We look at 13 crystals that contain molybdenum. The table gives their density and volume per atom. The values were calculated in UPET with PET-OMat-S. The mean atomic mass is not a calculated result. It follows from the formula.

| crystal | structure | density (g/cm³) | volume per atom (Å³) | mean atomic mass (u) |
|---|---|---|---|---|
| ReMoO6 | Cmmm | 5.2 | 15.101 | 47.3 |
| MoSiO4 | Cmmm | 5.3 | 9.893 | 31.3 |
| MoSeO4 | Cmmm | 5.5 | 11.981 | 39.8 |
| AlMo2 | fluorite | 6.9 | 17.646 | 73.0 |
| TiTa2MoO8 | Imm2 | 7.3 | 11.961 | 52.8 |
| NbAl2Mo3N6 | P3m1 | 7.4 | 9.659 | 43.2 |
| VMoN2 | R-3m | 7.7 | 9.482 | 43.7 |
| ZrMoC2 | P-6m2 | 7.7 | 11.397 | 52.8 |
| AlMo2 | I4/mmm | 7.8 | 15.593 | 73.0 |
| MoC | rock salt | 8.6 | 10.413 | 54.0 |
| HfTiMoN3 | Imm2 | 9.5 | 10.585 | 60.7 |
| Hf3TiMo8 | P-4m2 | 10.5 | 17.785 | 112.6 |
| WMoN2 | Cm | 12.6 | 10.118 | 77.0 |

As a rule, the density is higher in the crystals whose mean atomic mass is higher. The rule is not strict. AlMo2 (fluorite) has a higher mean atomic mass than VMoN2 (73.0 u against 43.7 u). Yet its density is lower: 6.9 g/cm³ against 7.7 g/cm³. Density equals mean atomic mass divided by volume per atom. For AlMo2 (fluorite) the volume per atom is 17.646 Å³. For VMoN2 it is 9.482 Å³. This difference outweighs the heavier atoms of AlMo2 (fluorite), and so AlMo2 (fluorite) is less dense. ReMoO6 and MoSeO4 give a second exception. ReMoO6 has the higher mean atomic mass, 47.3 u against 39.8 u. Yet its density is lower, at 5.2 g/cm³ against 5.5 g/cm³ for MoSeO4. The volume per atom of ReMoO6 is 15.101 Å³, and that of MoSeO4 is 11.981 Å³. Density is mean atomic mass over volume per atom. The larger volume more than makes up for the heavier atoms, so ReMoO6 is the less dense of the two. On average, the density is 5.8 g/cm³ for the crystals that contain oxygen, of which there are 4. It is 8.7 g/cm³ for the rest. Of all the crystals, WMoN2 has the highest density. It is 12.6 g/cm³. At the other end stands ReMoO6, with 5.2 g/cm³.